Calculated with optB88-vdW in SIESTA, the minimum direct gap, effective electron mass, effective hole mass and volume per atom of 6 crystals of two elements are listed here.

| crystal | structure | minimum direct gap (eV) | electron mass (mₑ) | hole mass (mₑ) | volume per atom (Å³) |
|---|---|---|---|---|---|
| SnS | Cmcm | 0.7 | 0.222 | 0.1 | 25.60 |
| HfSe2 | CdI2 type | 1.4 | 0.467 | 0.5 | 25.61 |
| BP | zinc blende | 3.5 | 0.317 | 0.3 | 12.15 |
| NaBr | rock salt | 4.3 | 0.321 | 1.0 | 26.69 |
| LiBr | wurtzite | 5.0 | 0.397 | 1.1 | 25.80 |
| SrCl2 | fluorite | 5.6 | 0.324 | 1.1 | 28.48 |

SrCl2 has the largest volume per atom in the table, 28.48 Å³. The smallest belongs to BP, with 12.15 Å³. A larger effective hole mass tends to go with a larger volume per atom, though not without exceptions. An exception is BP. Its effective hole mass, 0.3 mₑ, is larger than that of SnS, 0.1 mₑ, but its volume per atom, 12.15 Å³, is smaller than the 25.60 Å³ of SnS.